# Density, mean nearest-neighbour distance and density of states near the Fermi level across crystals that contain potassium

The table lists density, mean nearest-neighbour distance and density of states near the Fermi level for 6 crystals that contain potassium. All values were calculated with PBE+D4 in CP2K.

| crystal | structure | density (g/cm³) | mean nearest-neighbour distance (Å) | DOS within 0.2 eV of the Fermi level (states/eV per atom) |
|---|---|---|---|---|
| CsK3 | Fm-3m | 1.2 | 4.774 | 0.92 |
| K3Ba | Fm-3m | 1.5 | 4.509 | 1.15 |
| KAlTeS | Pmm2 | 3.0 | 2.577 | 0.06 |
| KNaBr3 | R-3c | 3.1 | 2.967 | 1.22 |
| KLiBr3 | R-3c | 3.4 | 2.807 | 1.09 |
| Cs2KAgF6 | Fm-3m | 4.3 | 2.402 | 1.05 |

Sorting by density roughly reverses the order by mean nearest-neighbour distance. The crystals with a higher density mostly show a smaller mean nearest-neighbour distance. KNaBr3 goes against this trend. Its density is higher than that of KAlTeS, 3.1 g/cm³ against 3.0 g/cm³. Yet its mean nearest-neighbour distance is larger, 2.967 Å against 2.577 Å.